# A table of mean nearest-neighbour distance, formation energy and band gap for crystals of space group Cm that contain selenium

The table lists the mean nearest-neighbour distance, formation energy and band gap of 14 crystals of space group Cm that contain selenium, all calculated with r2SCAN in VASP.

<table>
<tr><th>crystal</th><th>mean nearest-neighbour distance (Å)</th><th>formation energy (eV/atom)</th><th>band gap (eV)</th></tr>
<tr><td>IrTeSe</td><td>2.55</td><td>-0.3579</td><td>0.0</td></tr>
<tr><td>Zn2BeHg3Se6</td><td>2.44</td><td>-0.4868</td><td>0.4</td></tr>
<tr><td>Ge4Te3Se</td><td>2.71</td><td>-0.0607</td><td>0.5</td></tr>
<tr><td>Zn3HgTe3Se</td><td>2.59</td><td>-0.4943</td><td>0.7</td></tr>
<tr><td>Cd3Pb9Te6SeS5</td><td>3.01</td><td>-0.5548</td><td>0.9</td></tr>
<tr><td>Cd6Te5Se</td><td>2.78</td><td>-0.5857</td><td>1.0</td></tr>
<tr><td>NaLiTaNbSe6</td><td>2.46</td><td>-0.8488</td><td>1.1</td></tr>
<tr><td>Cd5PbSe4S2</td><td>2.62</td><td>-0.6937</td><td>1.1</td></tr>
<tr><td>MgCd4HgSe4S2</td><td>2.57</td><td>-0.7888</td><td>1.1</td></tr>
<tr><td>Cd4SeS3</td><td>2.56</td><td>-0.7817</td><td>1.4</td></tr>
<tr><td>Mg3CdSe2S2</td><td>2.49</td><td>-1.3558</td><td>2.8</td></tr>
<tr><td>Mg5CdSe4S2</td><td>2.50</td><td>-1.4027</td><td>3.1</td></tr>
<tr><td>Mg3SeS2</td><td>2.47</td><td>-1.5925</td><td>3.7</td></tr>
<tr><td>KPH2SeO3</td><td>1.52</td><td>-1.6060</td><td>4.6</td></tr>
</table>

The formation energy and the band gap largely run against each other: a higher formation energy usually comes with a smaller band gap. Cd4SeS3 and NaLiTaNbSe6 provide a counterexample. The formation energy of Cd4SeS3 is higher (-0.7817 eV/atom against -0.8488 eV/atom), but the band gap of Cd4SeS3 is larger (1.4 eV against 1.1 eV).

Whether each of these crystals can be made is not something these calculations can decide, and some of them have so far existed only on paper.